Here we look at 10 crystals that contain manganese. Their net spin moment per atom and formation energy were calculated with PBE in VASP and are given in the table. The column with the mean atomic mass needs no calculation, since the formula fixes it.

```
crystal       structure  net moment per atom (μB)  formation energy (eV/atom)  mean atomic mass (u)
MnCr3Co2C4         Cmcm                     0.000                       0.305                  37.7
LuMnGe2            Cmmm                     0.290                      -0.499                  93.8
Sc4Mn2Pb5          Ibam                     0.585                      -0.147                 120.5
HfMn2Ni20P6       Fm-3m                     0.000                      -0.446                  56.8
Sc6Mn6Ga16Os       Immm                     0.345                      -0.302                  65.7
Mn2FeP12            P-1                     0.000                      -0.365                  35.8
La2Mn3Si4Ge2       Cmcm                     0.472                      -0.402                  63.7
LuMnSi2            Pnma                     0.000                      -0.514                  71.5
LuMn6GaGe5         P6mm                     0.871                      -0.282                  72.1
CaMn3Al9           C2/m                     0.000                      -0.259                  34.4
```

Crystals with a larger net spin moment per atom mostly have a higher mean atomic mass as well. La2Mn3Si4Ge2 and LuMnGe2 go against this. Although La2Mn3Si4Ge2 has the larger net spin moment per atom of the two, 0.472 μB against 0.290 μB, its mean atomic mass is lower, 63.7 u against 93.8 u. The 3 crystals that contain germanium have a mean net spin moment per atom of 0.544 μB, the others one of 0.133 μB.